## A table of volume per atom, Fermi velocity and density for crystals that contain platinum

The table lists the volume per atom, Fermi velocity and density of 9 crystals that contain platinum. All values were calculated with SOGGA in VASP.

```
crystal,structure,volume per atom (Å³),mean Fermi velocity (×10⁵ m/s),density (g/cm³)
PtS,zinc blende,18.789,6.2,10.04
In2Pt,antifluorite,21.339,11.5,11.02
Cd2Pt,antifluorite,20.993,10.3,11.07
PtS,rock salt,15.153,10.9,12.45
PtSn,NiAs type,19.797,10.5,13.16
AgPt,P4/nmm,15.480,4.1,16.25
PtRh,P4/nmm,14.100,3.5,17.55
PtRu,P4/nmm,14.004,5.4,17.56
Pt2WMo,P4/mmm,14.879,4.2,18.69
```

For Fermi velocity, In2Pt stands at the top with 11.5 ×10⁵ m/s. PtRh stands at the bottom with 3.5 ×10⁵ m/s. Crystals with a larger volume per atom tend to have a higher Fermi velocity. Compare PtS (zinc blende) with PtS (rock salt). The volume per atom of PtS (zinc blende) is larger, at 18.789 Å³ against 15.153 Å³. But its Fermi velocity is lower, at 6.2 ×10⁵ m/s against 10.9 ×10⁵ m/s. Likewise, AgPt has a larger volume per atom than PtRu (15.480 Å³ vs. 14.004 Å³) but a lower Fermi velocity (4.1 ×10⁵ m/s vs. 5.4 ×10⁵ m/s). PtS (rock salt) and Pt2WMo have nearly the same volume per atom, 15.153 Å³ and 14.879 Å³. Their Fermi velocities differ clearly: 10.9 ×10⁵ m/s and 4.2 ×10⁵ m/s.